## Effective hole mass, effective electron mass and band gap in a set of crystals that contain magnesium

The table below lists the effective hole mass, effective electron mass and band gap of 12 crystals that contain magnesium, all of which were calculated with PBEsol in VASP 6.6.1. The geometries were not relaxed as part of these calculations, but had been relaxed beforehand with PBE.

\begin{tabular}{lrrrr}
\hline
crystal & structure & hole mass (mₑ) & electron mass (mₑ) & band gap (eV) \\
\hline
SrMgF4 & P4/mmm & 2.071 & 0.511 & 5.49 \\
Mg2GeSnO6 & R3 & 1.895 & 0.295 & 2.90 \\
Mg2TiGeO6 & R3 & 1.596 & 1.293 & 3.14 \\
Mg4ZnO5 & R-3m & 1.241 & 0.347 & 3.14 \\
SrMgCl4 & P4/mmm & 0.969 & 0.403 & 3.01 \\
MgZn3CdS5 & R3m & 0.506 & 0.162 & 1.45 \\
MgZn3Cd2O6 & Cm & 0.348 & 0.116 & 0.47 \\
MgZnSe2 & R3m & 0.302 & 0.120 & 1.43 \\
MgMnSe2 & R3m & 0.295 & 3.036 & 0.69 \\
MgZn2Se3 & Pmm2 & 0.292 & 0.115 & 1.39 \\
MgZn3CdTe5 & R3m & 0.229 & 0.076 & 0.75 \\
Mg4Cu4AsP3 & P-43m & 0.154 & 0.070 & 0.46 \\
\hline
\end{tabular}

The band gap ranges from 0.46 eV for Mg4Cu4AsP3, which has the smallest band gap, up to 5.49 eV for SrMgF4, which has the largest band gap. There is a tendency in the table for a larger effective hole mass to go together with a larger band gap, even if not every crystal fits it. MgZn3Cd2O6 does not follow this trend, however: its effective hole mass is larger than that of MgZn2Se3 (0.348 mₑ against 0.292 mₑ), yet its band gap, 0.47 eV, is smaller than the 1.39 eV of MgZn2Se3. The 3 crystals that contain cadmium have a mean band gap of 0.89 eV, compared with 2.41 eV for the rest.

It is known that PBEsol tends to give band gaps that are smaller than those measured.